In the table, 9 crystals of two elements appear with their density of states near the Fermi level and density. Each value was calculated with LDA in Quantum ESPRESSO 7.5.

```
crystal    structure  DOS within 0.2 eV of the Fermi level (states/eV per atom)  density (g/cm³)
ScH2        fluorite                                                      0.232             3.04
GaSi       NiAs type                                                      0.420             4.72
CuN2        fluorite                                                      0.312             5.90
CoO        rock salt                                                      1.858             7.28
YAg        CsCl type                                                      0.661             7.38
NbMo        I4_1/amd                                                      0.597             9.82
TaC      zinc blende                                                      0.363            11.88
YAu2          I4/mmm                                                      0.351            13.65
GaPt           P2_13                                                      0.201            15.28
```

At one end of the range stood GaPt, with a density of 15.28 g/cm³, the highest density in the table. At the other end stood ScH2, with 3.04 g/cm³. The density did not follow the density of states near the Fermi level in any clear way here.